Listed here are the mean nearest-neighbour distance and degree of spin polarisation near the Fermi level of 7 crystals of three elements, as obtained from PBEsol calculations run in the unnamed plane-wave code. The mean atomic mass is given by the formula of each crystal and was not computed.

```
crystal   structure  mean nearest-neighbour distance (Å)  mean atomic mass (u)  degree of spin polarisation (%)
FeCO3          R-3c                               1.4553                    23                           100.00
ScCrH2         Pmmm                               1.8129                    25                            13.02
ZrCrN2       P4/mmm                               2.1775                    43                            16.22
VAsF           Cmmm                               2.1532                    48                            59.20
RuWO5          I4mm                               1.8460                    52                             8.61
Fe2Mo2N      P4/mmm                               2.0572                    64                            27.69
HoRu2Ge2     I4/mmm                               2.5771                   102                            54.57
```

No crystal in the table exceeds the degree of spin polarisation near the Fermi level of FeCO3, which is 100.00 %, and none falls below that of RuWO5, which is 8.61 %. We see no clear connection between the degree of spin polarisation near the Fermi level and the mean atomic mass of these crystals.